### Maximum atomic spin moment and maximum gap near the Fermi level in a set of point defects in crystals that contain oxygen

The values in the following table are maximum atomic spin moment and maximum gap near the Fermi level for 7 point defects in crystals that contain oxygen, all computed with WC in SIESTA. These calculations start from structures relaxed earlier with HSE06.

| crystal | crystal structure | defect | max. spin moment of an atom (μB) | max. gap near the Fermi level (eV) |
|---|---|---|---|---|
| SiO2 | I-42d | Br-doped, cell of 24 atoms | 0.311 | 3.12 |
| Al2O3 | R-3c | Nb-doped, cell of 70 atoms | 1.470 | 4.26 |
| ZrSiO4 | I4_1/a | Sb-doped, cell of 48 atoms | 0.274 | 2.28 |
| Ba2SnO4 | I4/mmm | Bi-doped, cell of 35 atoms | 0.199 | 1.83 |
| Sc2Ge2O7 | C2/m | In-doped, cell of 33 atoms | 0.636 | 3.35 |
| ScV2AgO7 | C2 | Mo-doped, cell of 33 atoms | 0.573 | 1.83 |
| MgMoO4 | C2/m | V-doped, cell of 24 atoms | 0.423 | 3.24 |

Crystals with a larger maximum gap near the Fermi level tend to have a larger maximum atomic spin moment as well, though not in every case. Br-doped SiO2 and Mo-doped ScV2AgO7 go against this tendency. Br-doped SiO2 has the larger maximum gap near the Fermi level (3.12 eV against 1.83 eV), yet its maximum atomic spin moment is smaller (0.311 μB against 0.573 μB).